This table covers 14 crystals that contain iron. It gives their elastic constant C13, transverse speed of sound, minimum optical phonon frequency and longitudinal speed of sound, calculated with PET-OMat-S. The program was UPET.

| crystal | structure | C13 (GPa) | transverse speed of sound (km/s) | min. optical phonon at Γ (cm⁻¹) | longitudinal speed of sound (km/s) |
|---|---|---|---|---|---|
| Al2FeRuO6 | R3 | 106.59 | 4.159 | 166 | 7.608 |
| Fe2Ni | I4/mmm | 132.05 | 2.414 | 151 | 5.228 |
| MnFeTe2 | P-3m1 | 36.12 | 2.273 | 137 | 3.714 |
| V2AlFe3 | P4/mmm | 128.76 | 3.635 | 136 | 6.653 |
| FeNi6Pd | P4/mmm | 149.99 | 3.049 | 130 | 5.700 |
| MnFeNi4Pd2 | P4/mmm | 137.08 | 2.961 | 125 | 5.457 |
| TaVFe2 | P4/mmm | 167.65 | 2.603 | 118 | 5.308 |
| Fe4Pd | I4/mmm | 162.15 | 2.338 | 114 | 5.179 |
| LuFe2B2C | I4/mmm | 86.77 | 3.178 | 113 | 5.902 |
| FeCo3Se8 | R-3 | 69.17 | 3.094 | 107 | 5.285 |
| FeCo2Ni2 | I4/mmm | 138.15 | 2.736 | 105 | 5.490 |
| La2Al3Fe | R-3m | 47.67 | 2.671 | 91 | 4.762 |
| Fe2SnPbO6 | R3 | 74.28 | 2.721 | 84 | 5.303 |
| MnFe3Ni3Pd | P4mm | 160.38 | 2.914 | 73 | 5.656 |

There is no clear link between the longitudinal speed of sound and the minimum optical phonon frequency in these data. The highest minimum optical phonon frequency belongs to Al2FeRuO6, at 166 cm⁻¹. The lowest minimum optical phonon frequency belongs to MnFe3Ni3Pd, at 73 cm⁻¹. Compare Fe2Ni and Fe2SnPbO6. Longitudinal speed of sound: 5.228 km/s and 5.303 km/s. Minimum optical phonon frequency: 151 cm⁻¹ and 84 cm⁻¹. Similar longitudinal speed of sound, different minimum optical phonon frequency.